**Computed band gaps for crystals that contain potassium**

What follows are the calculated band gaps of 8 crystals that contain potassium. The method was r2SCAN+rVV10, and the program was VASP 6.6.1. The crystal structures were relaxed beforehand with PBEsol. The mean atomic mass needs no simulation. Each formula determines it.

```json
[
  {"crystal": "KInS2 (R-3m)", "mean atomic mass (u)": 54.5, "band gap (eV)": 2.56},
  {"crystal": "K2LiMnF6 (Fm-3m)", "mean atomic mass (u)": 25.4, "band gap (eV)": 0.00},
  {"crystal": "KTeCN (Pbcm)", "mean atomic mass (u)": 48.2, "band gap (eV)": 3.02},
  {"crystal": "KSeCN (Pbcm)", "mean atomic mass (u)": 36.0, "band gap (eV)": 3.92},
  {"crystal": "KHf2FeO6 (Amm2)", "mean atomic mass (u)": 54.8, "band gap (eV)": 1.08},
  {"crystal": "KO (P-62m)", "mean atomic mass (u)": 27.5, "band gap (eV)": 2.70},
  {"crystal": "K2NaN9 (C2/m)", "mean atomic mass (u)": 18.9, "band gap (eV)": 4.60},
  {"crystal": "KLaHf2O6 (Amm2)", "mean atomic mass (u)": 63.1, "band gap (eV)": 4.10}
]
```

Of all the crystals here, K2NaN9 has the largest band gap, at 4.60 eV. K2LiMnF6 has the smallest, at 0.00 eV. Sorting the crystals by mean atomic mass does not sort them by band gap in any recognisable way. The mean band gap comes to 3.85 eV for the 3 crystals that contain nitrogen. It comes to 2.09 eV for all the others.